Effective hole mass and lattice parameter a calculated for crystals of space group Fm-3m that contain oxygen

SIESTA 5.4.2 calculations at the LDA level were carried out for 8 crystals of space group Fm-3m that contain oxygen, and the resulting effective hole mass and lattice parameter a are tabulated below.

```
crystal    hole mass (mₑ)  a (Å)
Rb2NbVO6            1.356  7.806
Ca2ScTaO6           1.199  7.909
Ba2ZrHfO6           1.155  8.278
Ba2TiPbO6           1.153  8.198
Ba2ZrTiO6           1.131  8.091
Sr2VAlO6            1.030  7.513
Sr2SiGeO6           0.867  7.419
TiSnPb2O6           0.507  7.949
```

Among the crystals listed, Ba2ZrHfO6 has the largest lattice parameter a, at 8.278 Å, and Sr2SiGeO6 the smallest, at 7.419 Å. No clear relation between the effective hole mass and the lattice parameter a is apparent in this table. For the 3 crystals that contain barium, the lattice parameter a averages 8.189 Å, whereas the remaining crystals average 7.719 Å.